## Table of mean nearest-neighbour distance and density for crystals that contain silver

Calculations with PET-OMat-S in UPET provided the mean nearest-neighbour distance and density of the 17 crystals that contain silver in the table. Values of the mean atomic mass were obtained from the formula, not from the calculations.

```
crystal,structure,mean atomic mass (u),mean nearest-neighbour distance (Å),density (g/cm³)
Ag2Se,I4/mmm,98,2.79,7.31
Ag2S,Cmcm,83,2.44,6.03
Cu2AgSn,Pmm2,88,2.75,9.03
Ag3AuCl4,I4/mmm,83,2.74,6.18
In2Ag9Au,Cmmm,116,2.95,10.39
La3AgSiS7,P6_3,65,2.44,4.64
Al2CuAg,P4mm,56,2.70,6.10
Ag3Au,Cmmm,130,2.93,12.12
Al3Ag,P6_3/mmc,47,2.66,4.25
GaAg,CsCl type,89,2.85,8.27
Rb3Ag3As2,R-3m,91,2.97,4.77
LiZn3Ag4,Im-3m,79,2.75,8.24
Ag3Ir,Pnnm,129,2.76,12.83
AgO,I4_1/a,62,2.07,7.35
LaNiAg,P-6m2,102,2.79,7.54
CoAg,R-3m,83,2.71,9.55
NaAgO2,C2/m,41,2.13,4.94
```

The mean nearest-neighbour distance ranges from 2.07 Å for AgO to 2.97 Å for Rb3Ag3As2. In general, the mean atomic mass is higher where the mean nearest-neighbour distance is larger.

Rb3Ag3As2 and Ag3Ir do not follow this trend. Rb3Ag3As2 has the larger mean nearest-neighbour distance (2.97 Å against 2.76 Å), but its mean atomic mass is lower (91 u against 129 u). Although the mean nearest-neighbour distance of LiZn3Ag4 (2.75 Å) is close to that of Ag3Ir (2.76 Å), their mean atomic mass differs markedly: 79 u against 129 u.